Minimum optical phonon frequency, elastic constant C33 and elastic constant C12 of crystals that contain copper

This table lists the minimum optical phonon frequency, elastic constant C33 and elastic constant C12 of 11 crystals that contain copper, calculated with PBEsol in GPAW.

| crystal | structure | min. optical phonon at Γ (cm⁻¹) | C33 (GPa) | C12 (GPa) |
|---|---|---|---|---|
| NaCdCuTe2 | P-4m2 | 38.6 | 66.62 | 22 |
| CuAgI2 | P3m1 | 26.8 | 69.30 | 32 |
| CuAgBr2 | P3m1 | 23.0 | 73.49 | 35 |
| In3CuP2Te2 | P-4m2 | 42.5 | 80.70 | 32 |
| Mg2InCuS4 | I-42m | 80.1 | 82.63 | 60 |
| Cu2BrCl | P3m1 | 32.0 | 89.13 | 50 |
| Al3CuAg | P3m1 | 94.3 | 186.22 | 88 |
| AlNiCu | I4mm | 208.8 | 215.15 | 181 |
| CdCuO2 | P4/mmm | 96.9 | 215.32 | 132 |
| AlCu2Ag | P-3m1 | 73.7 | 236.18 | 107 |
| AlCu2Pt | P-3m1 | 74.3 | 302.97 | 133 |

Crystals with a higher elastic constant C12 tend to have a higher minimum optical phonon frequency as well, although the relation is not strict. The tendency does not hold for CuAgBr2 and NaCdCuTe2. Although the elastic constant C12 of CuAgBr2 is higher (35 GPa compared with 22 GPa), its minimum optical phonon frequency, 23.0 cm⁻¹, is lower than that of NaCdCuTe2, 38.6 cm⁻¹. Cu2BrCl and In3CuP2Te2 also do not follow the tendency. The elastic constant C12 of Cu2BrCl is 50 GPa and that of In3CuP2Te2 is 32 GPa, so Cu2BrCl has the higher elastic constant C12. Its minimum optical phonon frequency, however, is 32.0 cm⁻¹, which is lower than the 42.5 cm⁻¹ of In3CuP2Te2. Averaged over the 4 crystals that contain aluminium, the minimum optical phonon frequency is 112.8 cm⁻¹, while the remaining crystals average 48.6 cm⁻¹. The minimum optical phonon frequency ranges from 23.0 cm⁻¹ for CuAgBr2 to 208.8 cm⁻¹ for AlNiCu.